Using SIESTA 5.4.2 at the WC level, I obtained the mean nearest-neighbour distance and formation energy of 18 crystals that contain tantalum, as listed below.

| crystal | mean nearest-neighbour distance (Å) | formation energy (eV/atom) |
|---|---|---|
| TaNb3 (Fm-3m) | 2.84 | -0.0001 |
| MgTa2Au (Pmmm) | 2.77 | 0.1486 |
| TaNb3Ge4Sb2As2 (I4mm) | 2.71 | -0.3648 |
| Zr3Ta5Si8 (Pm) | 2.53 | -0.6605 |
| TaNb3P4 (Pmm2) | 2.53 | -1.0761 |
| Ta2InC (P6_3/mmc) | 2.38 | -0.4693 |
| TaSbS5 (I4mm) | 2.36 | -0.2066 |
| TaNbN2 (P-6m2) | 2.22 | -1.5540 |
| Hf3Ta5N8 (Amm2) | 2.21 | -1.6932 |
| TiTa3C4 (Pmmm) | 2.20 | -0.8405 |
| ScTaPb2O6 (Fm-3m) | 2.17 | -2.5990 |
| HfTaVN3 (P3m1) | 2.15 | -1.5783 |
| TaO2 (I4_1/amd) | 2.00 | -2.8094 |
| TaNb3O8 (C222) | 1.99 | -2.7760 |
| LiTaO3 (R3c) | 1.94 | -2.9348 |
| TaVO5 (I4mm) | 1.80 | -2.5018 |
| TaNbP2O10 (P4mm) | 1.62 | -2.5430 |
| TaNbH2O6 (R-3) | 1.56 | -2.1359 |

The mean nearest-neighbour distance is largest for TaNb3, with 2.84 Å, and smallest for TaNbH2O6, with 1.56 Å. Crystals with a larger mean nearest-neighbour distance mostly have a higher formation energy as well.

One counterexample is TaO2 compared with TaNbH2O6. Its mean nearest-neighbour distance is larger (2.00 Å versus 1.56 Å), while its formation energy is lower (-2.8094 eV/atom versus -2.1359 eV/atom). A further exception is Zr3Ta5Si8 against TaSbS5: Zr3Ta5Si8 has the larger mean nearest-neighbour distance (2.53 Å versus 2.36 Å), but its formation energy is lower, at -0.6605 eV/atom compared with -0.2066 eV/atom. Although TiTa3C4 and ScTaPb2O6 have nearly equal mean nearest-neighbour distances, 2.20 Å and 2.17 Å, their formation energies of -0.8405 eV/atom and -2.5990 eV/atom are clearly different.